# Films with (100) faces: density of states near the Fermi level, work function and mean nearest-neighbour distance

Calculations with PBE in CP2K gave the density of states near the Fermi level, work function and mean nearest-neighbour distance of the 12 films with (100) faces in this table.

| crystal | crystal structure | film | DOS within 0.2 eV of the Fermi level (states/eV per atom) | work function (eV) | mean nearest-neighbour distance (Å) |
|---|---|---|---|---|---|
| RuO2(100) | rutile | 11.2 Å | 0.62 | 5.75 | 1.9432 |
| Pt2Si(100) | I4/mmm | 6.0 Å | 0.39 | 5.12 | 2.4459 |
| WSi2(100) | I4/mmm | 9.7 Å | 0.52 | 4.98 | 2.5736 |
| Cu2Pd5(100) | C2/m | 16.4 Å | 1.33 | 4.90 | 2.6500 |
| AlNiPtAs(100) | Pmn2_1 | 7.4 Å | 0.51 | 4.77 | 2.3934 |
| NiSi(100) | Pnma | 15.3 Å | 0.43 | 4.75 | 2.2889 |
| AlNiPdBi(100) | Pmn2_1 | 6.3 Å | 0.63 | 4.38 | 2.5198 |
| Hf2Ti2Si6GeSn(100) | – | 9 Å, Sn at the surface | 0.54 | 4.09 | 2.5697 |
| TiNbSi2(100) | Immm | 7.2 Å | 0.67 | 4.03 | 2.5717 |
| TiSi(100) | Cmmm | 9.0 Å | 0.84 | 3.93 | 2.6255 |
| CaNi2As2(100) | I4/mmm | 6.2 Å | 0.59 | 3.83 | 2.4634 |
| Y3Au2(100) | – | 8 Å, Au at the surface | 1.15 | 3.50 | 2.9424 |

As a tendency, the density of states near the Fermi level is higher where the mean nearest-neighbour distance is larger. The tendency does not hold for Pt2Si(100) against RuO2(100). With a mean nearest-neighbour distance of 2.4459 Å against 1.9432 Å, Pt2Si(100) still has a density of states near the Fermi level of 0.39 states/eV per atom, which is lower than the 0.62 states/eV per atom of RuO2(100).